Here is a table of 7 point defects in crystals that contain indium with their maximum atomic spin moment and maximum gap near the Fermi level, all calculated with PBE0 in VASP 6.6.1. Before these calculations, the structures had been relaxed with a different method, PBE.

```
crystal	crystal structure	defect	max. spin moment of an atom (μB)	max. gap near the Fermi level (eV)
InP	I-4m2	Pb-doped, −0.5% biaxial strain in the (001) plane, cell of 32 atoms	0.06	0.5
In2SbP	P3m1	In vacancy (next to 3 P and 1 Sb), cell of 35 atoms	0.06	0.6
Ga3In2P5	Cm	11.1% Pb	0.08	0.9
AlIn2As2P	Cm	Al-on-P antisite, cell of 36 atoms	0.15	1.2
Sc5In2N7	C2/m	Sc vacancy (site 2 of 3), cell of 41 atoms	0.27	2.0
Al4GaInN6	P3m1	Hg-doped, cell of 36 atoms	0.29	2.0
GaIn3N4	P3m1	Ga vacancy, cell of 31 atoms	0.59	1.7
```

- If you compare maximum gaps near the Fermi level and maximum atomic spin moments, the crystals with the larger maximum gaps near the Fermi level mostly also have the larger maximum atomic spin moments.
- The Sc vacancy in Sc5In2N7 and the Ga vacancy in GaIn3N4 are a case where the trend breaks. Although the Sc vacancy in Sc5In2N7 has the larger maximum gap near the Fermi level, at 2.0 eV versus 1.7 eV, its maximum atomic spin moment is smaller, at 0.27 μB versus 0.59 μB.
- The mean maximum atomic spin moment is 0.09 μB for the 4 crystals that contain phosphorus and 0.38 μB for all the others.